### Results for crystals that contain oxygen: calculated birefringence and effective electron mass

This table reports calculated birefringence and effective electron mass for 11 crystals that contain oxygen. All values come from PBE calculations performed in Quantum ESPRESSO 7.5.

```
crystal,"birefringence, extraordinary less ordinary index",electron mass (mₑ)
SrTiO3 (cubic perovskite),0.000,0.58
CdTiO3 (R-3),-0.161,2.22
TiO2 (I4_1/amd),-0.103,0.61
Li8SeO3 (Pm-3m),0.000,0.56
Al2O3 (R-3c),-0.011,0.37
HfPbO3 (cubic perovskite),0.000,0.28
KNbO3 (R3m),-0.123,0.91
ZrTi3O8 (P-4m2),-0.139,0.70
BaSrTi2O6 (Fm-3m),0.000,0.60
LaAlO3 (R-3c),-0.021,0.91
BaTiO3 (cubic perovskite),0.000,0.61
```

The data suggest an inverse tendency: where the effective electron mass is larger, the birefringence is usually lower. One departure from the trend concerns BaSrTi2O6 and Al2O3. With 0.60 mₑ against 0.37 mₑ, BaSrTi2O6 has the larger effective electron mass, but its birefringence (0.000) is higher than that of Al2O3 (-0.011). For TiO2 the effective electron mass is 0.61 mₑ, for BaSrTi2O6 it is 0.60 mₑ, practically the same. Their birefringence, however, is -0.103 and 0.000 respectively.